# Maximum atomic spin moment and density of states near the Fermi level for a set of crystals that contain aluminium

Collected here are the maximum atomic spin moment and density of states near the Fermi level of 14 crystals that contain aluminium, as obtained from LDA calculations in SIESTA. The mean atomic mass follows from the chemical formula alone and is not a result of the calculations.

| crystal | structure | mean atomic mass (u) | max. spin moment of an atom (μB) | DOS within 0.2 eV of the Fermi level (states/eV per atom) |
|---|---|---|---|---|
| MnAlBi2O6 | I4/m | 60 | 3.29 | 0.14 |
| AlFeBi2O6 | I4/m | 60 | 0.86 | 0.48 |
| AlRuBi2O6 | I4/m | 64 | 0.62 | 0.50 |
| Al2CoAg | P4/mmm | 55 | 0.00 | 0.57 |
| Al2CoPt | Heusler | 77 | 0.63 | 0.61 |
| MnAl2 | P4/mmm | 36 | 0.37 | 0.79 |
| AlCoCu | half-Heusler | 50 | 0.00 | 0.80 |
| AlCo | Cm | 43 | 0.02 | 0.83 |
| AlCo | NiAs type | 43 | 0.11 | 0.92 |
| AlFeRe2 | Pmmm | 114 | 0.00 | 0.94 |
| AlCo | R-3m | 43 | 0.00 | 0.99 |
| AlCo2Ag3 | P2/m | 78 | 0.72 | 1.03 |
| MnAl | CsCl type | 41 | 1.70 | 1.04 |
| AlCo3 | Pmmn | 51 | 1.05 | 1.38 |

Averaged over the 3 crystals that contain manganese, the maximum atomic spin moment is 1.79 μB. For the remaining crystals the mean is 0.36 μB. Judging from these values, mean atomic mass and maximum atomic spin moment are not related in any evident manner.